Data brief: Poisson's ratio and maximum atomic spin moment of crystals that contain platinum

This brief covers 6 crystals that contain platinum. For each, it gives Poisson's ratio and maximum atomic spin moment. The values come from PBEsol calculations run in the unnamed code.

| crystal | Poisson's ratio | max. spin moment of an atom (μB) |
|---|---|---|
| Mn4Co3Pt (P4/mmm) | 0.29 | 3.3 |
| Ti2Co3Pt3 (R-3m) | 0.27 | 1.1 |
| Ti2Co3Pt2Ir (C2/m) | 0.20 | 0.9 |
| CoNiPt4 (P4/mmm) | 0.32 | 2.0 |
| FeNi6Pt (Fm-3m) | 0.30 | 3.0 |
| CrPdPt3 (Cm) | 0.28 | 1.7 |

For Poisson's ratio, CoNiPt4 leads with 0.32. Ti2Co3Pt2Ir comes last with 0.20. Sorting by maximum atomic spin moment roughly sorts by Poisson's ratio too. The crystals with a larger maximum atomic spin moment mostly show a higher Poisson's ratio. Mn4Co3Pt goes against this trend. Its maximum atomic spin moment is larger than that of CoNiPt4, 3.3 μB against 2.0 μB. Yet its Poisson's ratio is lower, 0.29 against 0.32.